# Table of effective hole mass and band gap for crystals that contain aluminium

We ran PW91 calculations in PySCF for 10 crystals that contain aluminium. The table shows the resulting effective hole mass and band gap. The crystal structures were relaxed beforehand with PBEsol. The mean atomic mass follows directly from each formula. PW91 tends to give band gaps that are too small compared with measurements. Whether each of these crystals can be made is an open question here. These calculations do not answer it. Some have never been made.

| crystal | mean atomic mass (u) | hole mass (mₑ) | band gap (eV) |
|---|---|---|---|
| Al2AsP (P3m1) | 40 | 0.3 | 1.8 |
| AlAs (wurtzite) | 51 | 0.3 | 1.8 |
| ScAl2GaN4 (P-42m) | 28 | 2.3 | 3.0 |
| YAl2GaN4 (P-42m) | 34 | 1.5 | 1.9 |
| ScAl2GaO6 (R3) | 26 | 1.6 | 4.7 |
| AlIn2SbP2 (Imm2) | 73 | 0.1 | 0.3 |
| Al3SbAs2 (P3m1) | 59 | 0.2 | 0.7 |
| AlP (wurtzite) | 29 | 0.4 | 2.0 |
| AlP (zinc blende) | 29 | 0.4 | 1.6 |
| Al2SbAs (P3m1) | 63 | 0.2 | 0.3 |

A larger band gap mostly goes with a larger effective hole mass here. Al2AsP breaks the pattern when set beside AlP (zinc blende). Its band gap is larger (1.8 eV against 1.6 eV). Its effective hole mass, however, is smaller (0.3 mₑ against 0.4 mₑ). 3 crystals in the table contain gallium. Their mean band gap is 3.2 eV, compared with 1.2 eV for the remaining ones.